Runs in VASP 6.6.1 with r2SCAN gave the effective hole mass and band gap of the 9 crystals of space group R3 listed in the table.

```
crystal      hole mass (mₑ)  band gap (eV)
NaZr2BiO6             3.468           3.66
Li4Ta3NbO12           3.044           4.10
NaHf2BiO6             2.816           3.67
NaTi2BiO6             2.341           3.03
Mg2Ge2N3Cl3           1.373           2.22
AlIn3S6               0.710           1.51
SnAsPS6               0.472           0.44
Zn2CdO3               0.394           0.63
Ge7C5                 0.274           0.67
```

Crystals with a larger band gap mostly had a larger effective hole mass as well. Against this tendency, the effective hole mass of Ge7C5 (0.274 mₑ) was smaller than that of SnAsPS6 (0.472 mₑ), even though Ge7C5 had the larger band gap (0.67 eV against 0.44 eV).